The values in this table were calculated, not taken from elsewhere: density, formation energy, volume per atom and maximum zone-centre phonon frequency without LO shift for 17 crystals of space group C2/m, from MACE-MPA-0 runs in MACE 0.3.16. Calculations of this kind did not show whether all of these crystals can be made, and some of them exist only on paper.

| crystal | density (g/cm³) | formation energy (eV/atom) | volume per atom (Å³) | max. phonon at Γ, no LO shift (cm⁻¹) |
|---|---|---|---|---|
| Al5Cu | 3.5 | -0.0137 | 15.56 | 297.08 |
| Mg3CuO4 | 4.3 | -2.2231 | 9.69 | 511.41 |
| Cs2CuAgO2 | 4.5 | -0.9612 | 28.93 | 571.95 |
| Zr2TiNbO8 | 5.0 | -3.1606 | 12.44 | 659.64 |
| Al6GaInN8 | 5.1 | -0.8189 | 9.26 | 756.14 |
| YTaO4 | 5.9 | -3.3744 | 15.66 | 811.82 |
| Sr2NbRuO6 | 5.9 | -2.5161 | 13.07 | 679.93 |
| In3Cu5O4 | 6.0 | -0.5092 | 16.74 | 652.51 |
| KHf2BiO6 | 6.3 | -2.7302 | 18.61 | 731.13 |
| Ge3PbTe2Se2 | 6.5 | -0.2136 | 26.86 | 156.88 |
| MgHfO3 | 6.5 | -3.3060 | 12.83 | 706.39 |
| Y2ScAu3O6 | 7.8 | -2.3296 | 16.16 | 604.21 |
| In2Ni3Bi2 | 9.9 | -0.0396 | 19.84 | 178.20 |
| CoNiRu | 10.0 | 0.1168 | 12.05 | 262.64 |
| TaMo5N6 | 10.1 | -0.4847 | 10.16 | 614.29 |
| Ni5Au2 | 12.6 | 0.1102 | 12.91 | 210.53 |
| FeCoPt | 13.0 | -0.0770 | 13.24 | 222.91 |

There was a general tendency for a higher maximum zone-centre phonon frequency without LO shift to go with a lower formation energy. Al6GaInN8 and Zr2TiNbO8 did not fit this. The maximum zone-centre phonon frequency without LO shift of Al6GaInN8 was higher (756.14 cm⁻¹ against 659.64 cm⁻¹), but its formation energy was higher, -0.8189 eV/atom against -3.1606 eV/atom. Y2ScAu3O6 and TaMo5N6 had nearly the same maximum zone-centre phonon frequency without LO shift (604.21 cm⁻¹ and 614.29 cm⁻¹) but clearly different formation energy: -2.3296 eV/atom against -0.4847 eV/atom. The 3 crystals that contain nickel had a mean maximum zone-centre phonon frequency without LO shift of 217.12 cm⁻¹, against 569.74 cm⁻¹ for the rest.